Below you'll find maximum atomic spin moment, mean nearest-neighbour distance, density and degree of spin polarisation near the Fermi level of 10 crystals of space group I4/mmm, as calculated with PBE in VASP 6.6.1. With PBE, volumes tend to be slightly too large, and densities correspondingly slightly too low.

```
crystal   max. spin moment of an atom (μB)  mean nearest-neighbour distance (Å)  density (g/cm³)  degree of spin polarisation (%)
Zr2VN3                                 1.5                               2.1765              6.7                            32.91
CoNi2Cu2                               1.7                               2.4802              8.9                            72.10
Dy2TeO2                                4.7                               2.5019              8.1                            94.57
AlCo2Ni                                1.3                               2.5106              7.4                            69.69
NiCu2Ru                                1.1                               2.5732              9.6                            54.47
Ce2TeO2                                0.9                               2.5832              6.9                            99.90
Ni5Au3                                 0.6                               2.6543             13.5                            73.71
MnPd4                                  3.8                               2.7174             10.5                            19.43
YCo2Pb2                                0.8                               2.7214              9.7                             0.79
GdHf2Ge2                               6.8                               2.7701             10.0                             8.72
```

In general, a higher density comes with a larger mean nearest-neighbour distance in this table. Against the tendency, CoNi2Cu2 and Ce2TeO2 stand the other way round in mean nearest-neighbour distance: CoNi2Cu2 has the higher density (8.9 g/cm³ vs. 6.9 g/cm³), but a mean nearest-neighbour distance of 2.4802 Å, which is smaller than 2.5832 Å. Ni5Au3 has the highest density here (13.5 g/cm³), and Zr2VN3 the lowest (6.7 g/cm³).